This table records the volume per atom and density calculated for 8 crystals of space group R3m. The unnamed code was used with PBE throughout.

| crystal | volume per atom (Å³) | density (g/cm³) |
|---|---|---|
| Pt2F | 14.01 | 16.16 |
| SbSe3 | 24.88 | 5.98 |
| TlSi2 | 24.52 | 5.88 |
| Ge3SnTe4 | 29.96 | 5.87 |
| InRuS3 | 20.95 | 4.95 |
| CdS | 26.09 | 4.60 |
| Si3Ge | 21.17 | 3.08 |
| LiCl | 20.83 | 1.69 |

Within this table, no clear connection was found between the density of a crystal and its volume per atom. The density of each crystal followed from its mean atomic mass (in u) over its volume per atom (in Å³), with a factor of 1.6605 converting the result to g/cm³. The volume per atom ranged from 14.01 Å³ for Pt2F to 29.96 Å³ for Ge3SnTe4.